Point defects in crystals that contain zirconium and their change in volume per atom and distance to the site's neighbours

The table below lists change in volume per atom and distance to the site's neighbours for 10 point defects in crystals that contain zirconium. All values were calculated with SevenNet-l3i5 in SevenNet.

| crystal | crystal structure | defect | change in volume (%) | mean distance to neighbours (Å) |
|---|---|---|---|---|
| Zr3Ti2Pb5O15 | Cm | Ga-doped, cell of 25 atoms | -0.9 | 2.0043 |
| Zr2Ti3N5 | R-3m | 5% O | 0.5 | 2.2506 |
| Zr3HfC4 | P4/mmm | W-doped, cell of 32 atoms | -1.4 | 2.2589 |
| ZrTaC2 | P4/mmm | Nb-doped, cell of 32 atoms | 0.2 | 2.3123 |
| ZrTi3O8 | C222 | S-doped, cell of 36 atoms | 2.6 | 2.3885 |
| ZrO2 | Pca2_1 | Ca-doped, cell of 24 atoms | 3.0 | 2.4005 |
| ZrSiS | Cmme | O-doped, +1.6% biaxial strain in the (110) plane, cell of 24 atoms | -1.6 | 2.5208 |
| ZrAl3 | I4/mmm | 10% Ta | -0.9 | 2.8634 |
| ZrV2 | cubic Laves | Ti-doped, cell of 24 atoms | -1.4 | 3.0105 |
| Zr5Te4 | I4/m | 4% Ta | -0.4 | 3.1254 |

I see no clear relation between distance to the site's neighbours and change in volume per atom in this table. Zr2Ti3N5 with 5% O and W-doped Zr3HfC4 have nearly the same distance to the site's neighbours, 2.2506 Å and 2.2589 Å. Their change in volume per atom differs clearly, 0.5 % against -1.4 %.